For 6 crystals of space group C222 that contain tin, densities of states near the Fermi level were computed using LAK in VASP, and the results are collected below. Relaxation of the structures was done separately, with PBEsol, before the runs listed here. The column for mean atomic mass is taken from the formula of each crystal.

```
crystal     mean atomic mass (u)  DOS within 0.2 eV of the Fermi level (states/eV per atom)
CoAuSn8                    120.6                                                      0.304
AuPdSn8                    125.3                                                      0.315
AgAuSn8                    125.5                                                      0.407
AuPdSn4Sb4                 126.5                                                      0.445
NiAuSn8                    120.5                                                      0.320
CuAuSn8                    121.0                                                      0.407
```

Sorting by mean atomic mass puts the crystals roughly, but not strictly, in order of rising density of states near the Fermi level. Not every pair fits. CoAuSn8 has 120.6 u for the mean atomic mass and NiAuSn8 has 120.5 u, but the density of states near the Fermi level of CoAuSn8 (0.304 states/eV per atom) is lower than that of NiAuSn8 (0.320 states/eV per atom). With mean atomic masses of 125.3 u and 125.5 u, AuPdSn8 and AgAuSn8 are close, but their densities of states near the Fermi level of 0.315 states/eV per atom and 0.407 states/eV per atom are not.